Calculated band gaps for crystals of space group P2_1/c

This entry records band gaps of 16 crystals of space group P2_1/c. The values were calculated with LDA, using GPAW. The structures used here came from an earlier relaxation with PBE. Mean atomic masses were taken from the formulas and were not a result of the calculations.

| crystal | mean atomic mass (u) | band gap (eV) |
|---|---|---|
| Li2SO4 | 15.71 | 5.85 |
| SiGeO4 | 27.45 | 1.66 |
| TiSnO4 | 38.43 | 1.75 |
| YNbO4 | 40.97 | 2.09 |
| ZnGeN2 | 41.51 | 1.51 |
| CuP2 | 41.83 | 0.76 |
| ZnP2 | 42.44 | 0.63 |
| Ni2SiGe | 54.53 | 0.00 |
| Co2SiGe | 54.65 | 0.00 |
| YTaO4 | 55.64 | 2.60 |
| RhSi | 65.50 | 0.00 |
| TaNO | 70.32 | 1.82 |
| RuAs4 | 80.15 | 0.00 |
| CoAuSe4 | 95.30 | 0.00 |
| PdTeSe | 104.33 | 0.00 |
| CdSb4 | 119.89 | 0.00 |

The 6 crystals that contain oxygen had a mean band gap of 2.63 eV, the others one of 0.29 eV. On the whole, a larger band gap went with a lower mean atomic mass in this table. YTaO4 and ZnGeN2 did not fit the tendency. YTaO4 had the larger band gap, 2.60 eV against 1.51 eV, and still the higher mean atomic mass, 55.64 u against 41.51 u.